This table gives the elastic constant C11, transverse speed of sound and volume per atom of 6 crystals of space group P6_3/mmc. The values come from PBE calculations run in VASP 6.6.1. With PBE, volumes are usually a little too large. This makes the densities a little too low.

```
crystal   C11 (GPa)  transverse speed of sound (km/s)  volume per atom (Å³)
Sn               67                              1.99                36.733
In2Cd2O5        158                              2.02                15.340
GaAuO2          223                              2.34                12.547
SrCuN           143                              2.63                15.653
Li3Sb            74                              2.83                19.754
KLiS             64                              3.25                23.253
```

As a rule, a higher elastic constant C11 comes with a smaller volume per atom. The trend is clear but not strict. Against the trend, the volume per atom of Sn is larger than that of KLiS, at 36.733 Å³ against 23.253 Å³. This holds although the elastic constant C11 of Sn is higher, at 67 GPa against 64 GPa. The volume per atom ranges from 12.547 Å³ for GaAuO2 to 36.733 Å³ for Sn.